Films that contain titanium compared by surface energy and minimum direct gap

The following table gives calculated surface energy and minimum direct gap for 13 films that contain titanium. The calculations used r2SCAN and were carried out in VASP.

| crystal | crystal structure | film | surface energy (J/m²) | minimum direct gap (eV) |
|---|---|---|---|---|
| ZrTiO4(001) | P2_1 | 15.4 Å | 2.5 | 3.0 |
| TiSiC2(11-20) | P3m1 | 9.7 Å | 2.0 | 1.2 |
| TiCoSb(110) | half-Heusler | 10.4 Å | 1.9 | 0.3 |
| TiCoBi(110) | half-Heusler | 10.5 Å | 1.5 | 0.3 |
| TiRuTe(110) | half-Heusler | 4.3 Å | 1.3 | 0.4 |
| HfTiO4(010) | P2_12_12 | 5.1 Å | 1.3 | 3.4 |
| TiSiO4(100) | C2/m | 4.4 Å | 1.3 | 2.0 |
| Sr2ZrTiO6(100) | I4/m | 8.4 Å | 1.2 | 3.4 |
| SrCaTi2O6(100) | I-42m | 5.4 Å | 1.0 | 3.6 |
| KLaTiO4(100) | P4/nmm | 5.7 Å | 1.0 | 3.0 |
| ThTi2O6(010) | C2/m | 3.8 Å | 0.9 | 3.8 |
| TiO2(001) | Pnma | 18.1 Å | 0.9 | 3.2 |
| K2TiF6(10-10) | P-3m1 | 19.8 Å | 0.2 | 5.5 |

For the 8 crystals that contain oxygen, the mean minimum direct gap comes to 3.2 eV. For all others it comes to 1.5 eV. In most rows, a larger minimum direct gap is paired with a lower surface energy. Treat this as a tendency, not a rule. When ZrTiO4(001) and TiRuTe(110) are compared, the tendency is reversed: ZrTiO4(001) has the larger minimum direct gap, 3.0 eV against 0.4 eV, yet its surface energy is higher, 2.5 J/m² against 1.3 J/m².